Crystals that contain sulfur compared by mean nearest-neighbour distance, formation energy and density

This table covers 11 crystals that contain sulfur. Its columns hold the mean nearest-neighbour distance, formation energy and density, which we obtain from PET-MAD-S 1.6 calculations in UPET 0.3.1. The column of mean atomic mass needs no calculation. We read it off the formula.

| crystal | structure | mean atomic mass (u) | mean nearest-neighbour distance (Å) | formation energy (eV/atom) | density (g/cm³) |
|---|---|---|---|---|---|
| Ag4TeS | R-3m | 99 | 2.692 | -0.0535 | 7.29 |
| Pb2Se3S | Fmm2 | 114 | 2.600 | -0.4044 | 7.12 |
| Zn5PbTe5S | P3m1 | 100 | 2.608 | -0.5452 | 5.69 |
| Ga2Cu2Te3S | C2 | 85 | 2.413 | -0.4255 | 5.67 |
| Cu2HgSnS4 | I-4 | 72 | 2.351 | -0.4036 | 5.59 |
| In4Cu4Se7S | Imm2 | 81 | 2.430 | -0.5639 | 5.59 |
| In2CuS4 | spinel | 60 | 2.397 | -0.6079 | 4.80 |
| TiCuS2 | P-3m1 | 44 | 2.482 | -1.0808 | 4.76 |
| MgCd3SeS3 | Pm | 67 | 2.517 | -1.0138 | 4.37 |
| Li2WGeS6 | R3 | 46 | 2.335 | -0.7348 | 4.02 |
| Na2SrSiS4 | P-42_1m | 36 | 2.387 | -1.4354 | 2.20 |

Of all entries, Ag4TeS shows the highest density (7.29 g/cm³), while Na2SrSiS4 shows the lowest density (2.20 g/cm³). Crystals with a higher density mostly have a higher mean atomic mass as well. Compare Ag4TeS and Pb2Se3S. The density of Ag4TeS is higher, 7.29 g/cm³ against 7.12 g/cm³, but its mean atomic mass is lower: 99 u against 114 u. Mean atomic mass over volume per atom gives the density. For masses in u and volumes in Å³, the conversion to g/cm³ uses a factor of 1.6605. The mean density comes to 6.22 g/cm³ for the 3 crystals that contain tellurium, against 4.81 g/cm³ for the rest.